Point defects in crystals that contain magnesium: change in volume per atom, gap between filled and empty levels and distance to the site's neighbours

For 8 point defects in crystals that contain magnesium, the change in volume per atom, gap between filled and empty levels and distance to the site's neighbours were calculated with PBEsol using VASP. The results are collected in the following table.

| crystal | crystal structure | defect | change in volume (%) | gap between filled and empty levels (eV) | mean distance to neighbours (Å) |
|---|---|---|---|---|---|
| MgZnSe2 | Cm | Al-doped, +0.8% biaxial strain in the (10-10) plane, cell of 32 atoms | 0.812 | 0.0 | 2.4620 |
| Mg4ZnO5 | R-3m | Cd-doped, cell of 40 atoms | 2.305 | 2.6 | 2.2377 |
| MgZn2CdO4 | R3m | Sn-doped, cell of 32 atoms | 0.516 | 0.4 | 2.1511 |
| MgCd3O4 | P-43m | 16.7% Y | 1.773 | 0.0 | 2.1493 |
| Mg3B2O6 | Pnnm | Cu-doped, cell of 44 atoms | 0.035 | 0.2 | 2.1104 |
| MgCdSn2O6 | R3 | 25% Al | -4.167 | 0.0 | 1.9566 |
| MgWO4 | P2/c | Te-doped, cell of 24 atoms | 0.336 | 2.9 | 1.9511 |
| Mg2Zn3O5 | Cm | 11.1% Al | 0.039 | 0.0 | 1.8001 |

The table does not suggest any clear connection between the change in volume per atom and the gap between filled and empty levels.